What follows is a table of shear modulus and Debye temperature for 18 crystals that contain magnesium, computed with UPET 0.3.1 at the PET-OMat-S level.

| crystal | structure | shear modulus (GPa) | elastic Debye temperature (K) |
|---|---|---|---|
| MgPb2Se2S | P3m1 | 25.3 | 218 |
| Ba2Mg3Hf2Co2 | P2/m | 19.8 | 205 |
| MgCd2Se2S | P-3m1 | 33.7 | 292 |
| LiNdMgHg | F-43m | 9.6 | 142 |
| Mg2VO3 | Immm | 108.0 | 787 |
| MgCd4SeS4 | R3m | 17.1 | 225 |
| Mg2ZrHfS6 | R3 | 30.0 | 330 |
| Mg2MnB6 | C2/m | 154.8 | 1057 |
| Mg6SiGeSn | Imm2 | 32.6 | 386 |
| MgAg2SiS4 | Pmn2_1 | 18.2 | 264 |
| MgCo4NiO8 | F-43m | 58.5 | 514 |
| MgMn6Ga3As3 | P-6m2 | 72.7 | 438 |
| MgZnCd3Te4Se | C222 | 14.8 | 177 |
| Mg4SnSe3S2 | R-3m | 35.9 | 355 |
| MgMnTe2 | P-3m1 | 20.2 | 218 |
| MgCuP | P6_3/mmc | 27.3 | 341 |
| Mg2TiMnPt2O8 | C2/m | 38.9 | 357 |
| Li4Mg3Bi | Im-3m | 17.3 | 284 |

The Debye temperature ranges from 142 K for LiNdMgHg up to 1057 K for Mg2MnB6. Looking at the shear modulus and the Debye temperature side by side, the two tend to increase together: a higher shear modulus mostly comes with a higher Debye temperature. An example that runs the other way is MgPb2Se2S, whose shear modulus of 25.3 GPa is higher than the 17.3 GPa of Li4Mg3Bi, while its Debye temperature, 218 K, is lower than the 284 K found for Li4Mg3Bi. The 3 crystals that contain oxygen have a mean Debye temperature of 553 K, compared with 329 K for the rest.